# Table of minimum optical phonon frequency, density of states near the Fermi level, Fermi velocity and mean nearest-neighbour distance for crystals of space group P-6m2

Here we compare 11 crystals of space group P-6m2. For each one the table gives the minimum optical phonon frequency, density of states near the Fermi level, Fermi velocity and mean nearest-neighbour distance. The values come from r2SCAN calculations in the unnamed plane-wave code.

| crystal | min. optical phonon at Γ (cm⁻¹) | DOS within 0.2 eV of the Fermi level (states/eV per atom) | mean Fermi velocity (×10⁵ m/s) | mean nearest-neighbour distance (Å) |
|---|---|---|---|---|
| CuIr3 | 75.41 | 1.0 | 4.18 | 2.66 |
| Ag3Rh | 48.08 | 0.6 | 5.39 | 2.81 |
| Ti2SeS | 202.56 | 0.6 | 2.37 | 2.51 |
| TaWSi2 | 134.28 | 0.5 | 4.88 | 2.55 |
| SrPtSb | 74.81 | 0.5 | 6.50 | 2.90 |
| Cu2PdSn | 76.56 | 0.4 | 7.86 | 2.49 |
| TiMoC2 | 285.63 | 0.4 | 5.97 | 2.07 |
| ZrNbN2 | 157.22 | 0.4 | 4.26 | 2.23 |
| Al3Ag | 83.44 | 0.4 | 9.72 | 2.83 |
| InCu2Sn | 113.11 | 0.3 | 11.22 | 2.60 |
| InAu2Sn | 52.77 | 0.3 | 10.89 | 2.83 |

The table shows a trend. The mean nearest-neighbour distance is usually smaller in crystals whose minimum optical phonon frequency is higher. An exception is TaWSi2 against Cu2PdSn: TaWSi2 has the higher minimum optical phonon frequency of the two (134.28 cm⁻¹ against 76.56 cm⁻¹), yet its mean nearest-neighbour distance of 2.55 Å is larger than that of Cu2PdSn (2.49 Å). At the top of the minimum optical phonon frequency scale stands TiMoC2, with 285.63 cm⁻¹. At the bottom stands Ag3Rh, with 48.08 cm⁻¹.